The table holds 9 point defects in crystals that contain lanthanum with their substitution energy, change in volume per atom and distance to the site's neighbours, all calculated with PET-MAD-S 1.6 using UPET.

| crystal | crystal structure | defect | substitution energy (eV) | change in volume (%) | mean distance to neighbours (Å) |
|---|---|---|---|---|---|
| LaIrP | I4_1md | As-doped, cell of 30 atoms | 0.458 | 0.68 | 2.53 |
| LaIn5Ir | P4/mmm | Pt-doped, cell of 28 atoms | −0.532 | 0.34 | 2.80 |
| La4Sb3 | I-43d | Pb-doped, cell of 28 atoms | 1.086 | 0.33 | 3.36 |
| LaAs | rock salt | Sr-doped, cell of 54 atoms | 1.034 | 0.24 | 3.15 |
| LaPd2Sb2 | P4/nmm | Y-doped, cell of 30 atoms | 0.992 | −0.49 | 3.57 |
| LaSbTe | Cmme | Nb-doped, +0.8% biaxial strain in the (110) plane, cell of 24 atoms | 3.377 | −0.65 | 3.23 |
| KLaSiS4 | P2_1/m | Y-doped, cell of 28 atoms | 0.418 | −0.99 | 2.81 |
| La2Bi | I4/mmm | Hf-doped, cell of 30 atoms | 2.487 | −2.48 | 3.21 |
| LaAl6 | P4/nbm | Zr-doped, cell of 28 atoms | 1.002 | −6.99 | 3.13 |

Nb-doped LaSbTe has the highest substitution energy in the table (3.377 eV), and Pt-doped LaIn5Ir has the lowest substitution energy (−0.532 eV). The substitution energy and the distance to the site's neighbours tend to rise together in this table, although a few rows break the pattern.

I note Hf-doped La2Bi as an exception. Against Y-doped LaPd2Sb2, it has the higher substitution energy (2.487 eV against 0.992 eV), while its distance to the site's neighbours is smaller (3.21 Å against 3.57 Å). Averaged over the 3 crystals that contain antimony, the substitution energy is 1.818 eV. For the rest it is 0.811 eV.